**Computed values of degree of spin polarisation near the Fermi level and volume per atom for crystals of space group R-3c**

The following values of degree of spin polarisation near the Fermi level and volume per atom were computed for 7 crystals of space group R-3c. All calculations were performed with r2SCAN in VASP 6.6.1.

<table>
<tr><th>crystal</th><th>degree of spin polarisation (%)</th><th>volume per atom (Å³)</th></tr>
<tr><td>Fe3C</td><td>54</td><td>10.211</td></tr>
<tr><td>LaVO3</td><td>100</td><td>12.002</td></tr>
<tr><td>CoF3</td><td>100</td><td>11.576</td></tr>
<tr><td>NiCl3</td><td>61</td><td>19.415</td></tr>
<tr><td>Co3C</td><td>70</td><td>9.648</td></tr>
<tr><td>FeCO3</td><td>100</td><td>9.588</td></tr>
<tr><td>V2O3</td><td>100</td><td>10.057</td></tr>
</table>

When the volume per atom is compared with the degree of spin polarisation near the Fermi level, no consistent pattern is found for these crystals. For the 3 crystals that contain carbon, the volume per atom averages 9.816 Å³. The remaining crystals average 13.262 Å³. If Co3C is compared with FeCO3, the values of volume per atom, 9.648 Å³ and 9.588 Å³, are seen to be close, while those of degree of spin polarisation near the Fermi level, 70 % and 100 %, are not.